## Calculated distance to the site's neighbours and change in volume per atom of point defects in crystals that contain silicon

I have now computed distance to the site's neighbours and change in volume per atom for 10 point defects in crystals that contain silicon with GFN1-xTB, running tblite 0.8.0, and the results are collected in the following table.

```
crystal	crystal structure	defect	mean distance to neighbours (Å)	change in volume (%)
Si4Ge7Sn3	R3m	14.3% C	2.24	-8.203
Si3Ge3Sn2	Cm	P-doped, cell of 32 atoms	2.54	-0.572
Si9Sn5	R3m	B-doped, cell of 42 atoms	2.20	-3.017
Si3Sn5	P-43m	P-doped, cell of 32 atoms	2.60	-0.154
Si3Ge5Sn2	I-4m2	Sb-doped, cell of 30 atoms	2.65	1.565
Si3Ge	P3m1	P-doped, −1.5% biaxial strain in the (0001) plane, cell of 36 atoms	2.37	-0.326
SiGe5C2	P-42m	In-doped, cell of 32 atoms	2.61	0.550
SiGe4Sn	P3m1	As-doped, cell of 36 atoms	2.55	0.116
Si5Sn	P-3m1	2.5% P	2.43	-0.567
Si	P6_3/mmc	25% N, −1.5% biaxial strain in the (0001) plane	2.15	-17.942
```

As far as I can see, the change in volume per atom tends to follow the distance to the site's neighbours: where the distance to the site's neighbours is larger, the change in volume per atom is usually larger too. I note an exception in P-doped Si3Ge3Sn2 compared with P-doped Si3Ge: its distance to the site's neighbours is larger (2.54 Å versus 2.37 Å), while its change in volume per atom is smaller (-0.572 % versus -0.326 %). I find the largest change in volume per atom for Sb-doped Si3Ge5Sn2, at 1.565 %, and the smallest change in volume per atom for Si with 25% N, at -17.942 %.